The minimum direct gap, mean nearest-neighbour distance and density in this table come from r2SCAN+D3(BJ) calculations in the unnamed plane-wave code and cover 6 crystals of space group P2_1/c that contain chlorine.

```
crystal        minimum direct gap (eV)  mean nearest-neighbour distance (Å)  density (g/cm³)
SnH20Se2C8Cl4                     3.08                                 1.33             2.18
NaNbCl6                           2.56                                 2.41             2.70
ZnH10C10N2Cl4                     2.45                                 1.31             1.84
NbCl5                             2.44                                 2.29             2.57
C5Cl4                             2.32                                 1.54             2.06
AsCl5                             1.94                                 2.18             2.40
```

The largest mean nearest-neighbour distance in the table belongs to NaNbCl6 (2.41 Å), the smallest to ZnH10C10N2Cl4 (1.31 Å). Crystals with a larger mean nearest-neighbour distance mostly have a higher density as well, though not in every case. One case against the trend: for C5Cl4 the mean nearest-neighbour distance is 1.54 Å and the density is 2.06 g/cm³, for SnH20Se2C8Cl4 the mean nearest-neighbour distance is 1.33 Å and the density is 2.18 g/cm³. The larger mean nearest-neighbour distance here comes with the lower density.